Below are 7 films with (001) faces with their electron affinity and band gap. The values come from PBE+D3 calculations run in CP2K. The crystal structures were relaxed beforehand with PBE.

```
crystal      crystal structure                   film  electron affinity (eV)  band gap (eV)
AgP2(001)               P2_1/c                 14.5 Å                    4.99            0.3
SrSnO3(001)               Pnma                  8.7 Å                    4.98            1.0
ZnAs(001)                 Pbca                  3.8 Å                    3.65            1.1
SiO2(001)                    –  9 Å, O at the surface                    4.60            3.5
SiGeO4(001)             P2_1/c                  4.7 Å                    4.22            4.0
AlPO4(001)                P2_1                 13.5 Å                    3.32            4.5
KClO4(001)                Pnma                  3.7 Å                    1.83            5.4
```

The electron affinity ranges from 1.83 eV for KClO4(001) to 4.99 eV for AgP2(001). As a rule here, the electron affinity is smaller in crystals whose band gap is larger. Not every crystal fits. SiO2(001) has the larger band gap (3.5 eV, against 1.1 eV for ZnAs(001)) but the larger electron affinity (4.60 eV, against 3.65 eV).